Calculations with SevenNet-0+D3(BJ) in SevenNet 0.13.0 gave the layer spacing, mean nearest-neighbour distance and energy above the bulk of 11 sheets that contain selenium, which are collected in this table.

| crystal | form | layer spacing (Å) | mean nearest-neighbour distance (Å) | energy above the bulk (J/m²) |
|---|---|---|---|---|
| In2SeS | 4 layers | 8.346 | 2.5965 | 0.29 |
| GaInSe2 | 4 layers | 8.293 | 2.5675 | 0.30 |
| ZnSnSe2 | 3 layers | 7.630 | 2.5602 | 0.35 |
| As2Se3 | 2 layers | 4.844 | 2.4860 | 0.45 |
| HfSeS | 5 layers | 5.842 | 2.5814 | 0.46 |
| Bi2Sb2Te3Se3 | 2 layers | 9.769 | 2.9176 | 0.46 |
| Mo4Se5S3 | 2 layers | 6.256 | 2.4536 | 0.49 |
| AlAuSe2 | 3 layers | 5.499 | 2.4423 | 0.51 |
| W2MoSe3S3 | 2 layers | 6.194 | 2.4438 | 0.53 |
| MoSe2 | 3 layers | 6.409 | 2.5331 | 0.54 |
| MoTeSe | 2 layers | 6.747 | 2.6040 | 0.58 |

The mean nearest-neighbour distance ranged from 2.4423 Å for AlAuSe2 to 2.9176 Å for Bi2Sb2Te3Se3. In most cases, a larger layer spacing went with a larger mean nearest-neighbour distance. One counterexample was MoSe2, whose layer spacing of 6.409 Å was larger than that of HfSeS, at 5.842 Å. Its mean nearest-neighbour distance, 2.5331 Å, was nevertheless smaller than the 2.5814 Å found for HfSeS.